**Product of resistivity and mean free path, density of states near the Fermi level and Drude plasma energy of crystals of the CsCl type**

We ran PBEsol calculations in FLEUR on 7 crystals of the CsCl type, and the table shows the resulting product of resistivity and mean free path, density of states near the Fermi level and Drude plasma energy. Structure relaxation was done separately with PBE before the calculations shown here.

| crystal | resistivity × mean free path (×10⁻¹⁶ Ω m²) | DOS within 0.2 eV of the Fermi level (states/eV per atom) | Drude plasma energy (eV) |
|---|---|---|---|
| AlRu | 5.629 | 0.820 | 7.691 |
| GaCo | 14.165 | 0.639 | 4.103 |
| NbW | 6.824 | 0.609 | 8.119 |
| NbMo | 6.407 | 0.585 | 8.250 |
| AlCo | 17.081 | 0.442 | 3.970 |
| ScAl | 19.799 | 0.419 | 3.513 |
| AlRh | 17.087 | 0.295 | 4.855 |

AlRu shows the highest density of states near the Fermi level in this set, 0.820 states/eV per atom, and AlRh the lowest, 0.295 states/eV per atom. Crystals with a higher density of states near the Fermi level mostly have a smaller product of resistivity and mean free path, although the trend is not strict. The tendency does not hold for GaCo and NbMo. Although the density of states near the Fermi level of GaCo is higher (0.639 states/eV per atom against 0.585 states/eV per atom), its product of resistivity and mean free path is larger than that of NbMo (14.165 ×10⁻¹⁶ Ω m² against 6.407 ×10⁻¹⁶ Ω m²).